Calculated entropy at 298 K and lattice parameter a: crystals with the Heusler structure

For 21 crystals with the Heusler structure, we calculated the entropy at 298 K and lattice parameter a with PET-OMAD-S, using UPET 0.3.1. The results are collected in the table.

\begin{tabular}{lrr}
\hline
crystal & entropy at 298 K (J/(K·mol of atoms)) & a (Å) \\
\hline
VGaFe2 & 24.1 & 5.64 \\
LiAlCu2 & 28.3 & 5.82 \\
AlGaNi2 & 31.0 & 5.73 \\
LiGa2Rh & 31.4 & 5.98 \\
LiGa2Ir & 32.8 & 6.01 \\
MgInNi2 & 32.9 & 6.10 \\
ZrInNi2 & 36.9 & 6.23 \\
ScAlAg2 & 37.6 & 6.51 \\
ZrInCu2 & 37.7 & 6.34 \\
MgAlAg2 & 37.8 & 6.43 \\
MgScAg2 & 38.3 & 6.65 \\
ZrNi2Sn & 39.0 & 6.23 \\
YCu2Sn & 40.5 & 6.54 \\
ScPd2Sn & 41.1 & 6.49 \\
YAlAg2 & 42.0 & 6.74 \\
ZrCdAg2 & 42.2 & 6.65 \\
Y2ZnCu & 43.2 & 6.95 \\
YInPd2 & 43.6 & 6.69 \\
Zn2AgAu & 44.1 & 6.24 \\
YPd2Sn & 45.6 & 6.69 \\
ScInAu2 & 46.7 & 6.68 \\
\hline
\end{tabular}

The highest entropy at 298 K in the table belongs to ScInAu2 and the lowest entropy at 298 K to VGaFe2. As a tendency, a crystal with a larger lattice parameter a also has a higher entropy at 298 K.

Not every pair fits. Take MgScAg2 (lattice parameter a 6.65 Å, entropy at 298 K 38.3 J/(K·mol of atoms)) and Zn2AgAu (lattice parameter a 6.24 Å, entropy at 298 K 44.1 J/(K·mol of atoms)): MgScAg2 has the larger lattice parameter a, yet its entropy at 298 K is lower. Averaged over the 4 crystals that contain gallium, the entropy at 298 K comes to 29.8 J/(K·mol of atoms). The other crystals average 39.9 J/(K·mol of atoms).